## A worked example: mean nearest-neighbour distance and lattice parameter b in crystals of space group P2/m

Each row of the table is one of 14 crystals of space group P2/m, and the columns give the mean nearest-neighbour distance and lattice parameter b. These values were obtained by calculation with r2SCAN+D3(BJ) in the unnamed code.

```
crystal     mean nearest-neighbour distance (Å)  b (Å)
TiNb2Re                                   2.700  4.542
BiSbSe2S                                  2.809  4.033
Sb4Se3S3                                  2.717  3.952
TaPtTe4                                   2.729  3.878
ZrHfTe2Se2                                2.743  3.874
SnSeS                                     2.622  3.744
HfPtSe4                                   2.565  3.741
PtSnSe2S2                                 2.469  3.699
ZrTiSe4                                   2.589  3.669
Hf3TaSe6S2                                2.582  3.643
GeSeS                                     2.458  3.507
SiSeS                                     2.357  3.380
ScTaSb2Cl2                                2.635  3.154
SiGeSn2O8                                 1.871  2.990
```

Of all the crystals listed, BiSbSe2S has the largest mean nearest-neighbour distance and SiGeSn2O8 the smallest mean nearest-neighbour distance, with 2.809 Å and 1.871 Å. There is a tendency here, though not a strict law. A larger lattice parameter b generally goes with a larger mean nearest-neighbour distance. The trend breaks for PtSnSe2S2 and ScTaSb2Cl2: PtSnSe2S2 has a larger lattice parameter b (3.699 Å, against 3.154 Å for ScTaSb2Cl2), but the mean nearest-neighbour distance of PtSnSe2S2 is smaller, at 2.469 Å against 2.635 Å. In SiSeS 2.357 Å, GeSeS 2.458 Å, SnSeS 2.622 Å, a single element is replaced by the next one down its group each time, and the mean nearest-neighbour distance goes up with each replacement.